In a series of GPAW calculations with PBEsol, the densities of states near the Fermi level were determined for 9 crystals of space group Cm, and the table summarizes the outcome. Before these calculations, the crystal structures had been relaxed with PBE. Unlike the other columns, the mean atomic mass was not calculated but derived from the formula of each crystal.

\begin{tabular}{lrr}
\hline
crystal & mean atomic mass (u) & DOS within 0.2 eV of the Fermi level (states/eV per atom) \\
\hline
Si5GeC4 & 26 & 0.12 \\
SiC & 20 & 0.14 \\
B2AsN & 28 & 0.20 \\
VMoH & 49 & 0.41 \\
Sc3CoBC3 & 30 & 0.46 \\
SrHfSb6 & 125 & 0.48 \\
TaNb2P2C & 73 & 0.62 \\
Fe3NiB4 & 34 & 0.65 \\
CoNiPd2 & 83 & 1.23 \\
\hline
\end{tabular}

On the whole, the mean atomic mass is higher where the density of states near the Fermi level is higher, even if not every pair of crystals follows this pattern. Not all crystals follow the trend, as Fe3NiB4 and SrHfSb6 show. The density of states near the Fermi level is higher for Fe3NiB4 (0.65 states/eV per atom versus 0.48 states/eV per atom), but the mean atomic mass of Fe3NiB4, 34 u, is lower than that of SrHfSb6, 125 u.